**Elastic constant C11 and Poisson's ratio for crystals of space group R3m**

I ran PET-OMat-S+D3(BJ) calculations in UPET for 12 crystals of space group R3m, and the table gives the resulting elastic constant C11 and Poisson's ratio.

| crystal | C11 (GPa) | Poisson's ratio |
|---|---|---|
| Ga4In3Sb7 | 75.3 | 0.2916 |
| BiSbSe3 | 76.9 | 0.2880 |
| Ga2TeS | 80.9 | 0.2630 |
| GaInSe3 | 88.4 | 0.2968 |
| In2AsP | 101.8 | 0.2944 |
| Ga4In3As7 | 102.7 | 0.2896 |
| AlGa4As3P2 | 137.8 | 0.2568 |
| Ga2AsP | 141.4 | 0.2528 |
| Al2AsP | 146.6 | 0.2764 |
| Al4AsP3 | 152.4 | 0.2738 |
| GaAlP2 | 160.1 | 0.2572 |
| Mo2TeSeS2 | 180.4 | 0.2402 |

- The elastic constant C11 and the Poisson's ratio broadly move in opposite directions. Crystals with a higher elastic constant C11 mostly have a lower Poisson's ratio.
- One departure from the trend: In2AsP has a higher elastic constant C11 than BiSbSe3 (101.8 GPa versus 76.9 GPa), while its Poisson's ratio is higher (0.2944 versus 0.2880).
- Of the crystals listed, 4 contain indium. Their mean Poisson's ratio is 0.2931, while the others have a mean of 0.2635.